## Computed mean nearest-neighbour distance, ionisation energy and band gap for films with (010) faces that contain nitrogen

Using PBE in Quantum ESPRESSO 7.5, mean nearest-neighbour distance, ionisation energy and band gap were calculated for 10 films with (010) faces that contain nitrogen, and the table gives the results.

```
crystal,crystal structure,film,mean nearest-neighbour distance (Å),ionisation energy (eV),band gap (eV)
B4PN3(010),Cm,6.8 Å,1.578,5.68,1.211
SiGeN2O(010),Cc,8.5 Å,1.694,6.56,2.255
Ge2SiN4(010),P2_1/m,7.6 Å,1.752,5.87,0.906
MgSiN2(010),Pna2_1,9.7 Å,1.800,5.49,2.899
GaAlN2(010),Cm,4.8 Å,1.855,5.45,1.556
Ti2N2O(010),Cc,5.2 Å,1.876,5.84,1.607
ScAl3N4(010),Cm,8.1 Å,1.880,4.90,2.419
Ga3AlN4(010),Cm,8.0 Å,1.890,5.75,1.841
InAlN2(010),Pmc2_1,11.6 Å,1.954,5.08,0.889
Sc2AlN3(010),Immm,4.5 Å,2.092,3.72,1.125
```

SiGeN2O(010) shows the highest ionisation energy here (6.56 eV), Sc2AlN3(010) the lowest (3.72 eV). A tendency is clear: where the ionisation energy is higher, the mean nearest-neighbour distance is mostly smaller.

Against the trend, the mean nearest-neighbour distance of Ga3AlN4(010) (1.890 Å) is larger than that of GaAlN2(010) (1.855 Å), even though the ionisation energy of Ga3AlN4(010) is higher, 5.75 eV against 5.45 eV. The 5 crystals that contain aluminium have a mean ionisation energy of 4.98 eV, the others one of 5.89 eV.